Here we compare 7 crystals of space group P-4m2 that contain antimony by their lattice parameter c and volume per atom. The values are not measured but calculated, with MS2 in GPAW 26.7.0.

```
crystal  c (Å)  volume per atom (Å³)
InAlSb2  6.320                31.595
GaInSb2  6.310                31.309
AlSbP2   6.307                24.469
GaAlSb2  6.128                28.871
Al2SbAs  5.931                25.990
Ga2SbAs  5.899                25.686
GaBSb2   5.784                22.751
```

As a rule, though not always, the crystals whose lattice parameter c is larger are also those whose volume per atom is larger. Not every pair fits, however. For AlSbP2 and Al2SbAs the lattice parameter c is 6.307 Å and 5.931 Å, and the volume per atom is 24.469 Å³ and 25.990 Å³, so the larger lattice parameter c here goes with the smaller volume per atom.

Of all the crystals listed, InAlSb2 has the largest lattice parameter c (6.320 Å) and GaBSb2 the smallest (5.784 Å). Although GaInSb2 and AlSbP2 are almost alike in lattice parameter c (6.310 Å against 6.307 Å), they are clearly apart in volume per atom, with 31.309 Å³ and 24.469 Å³.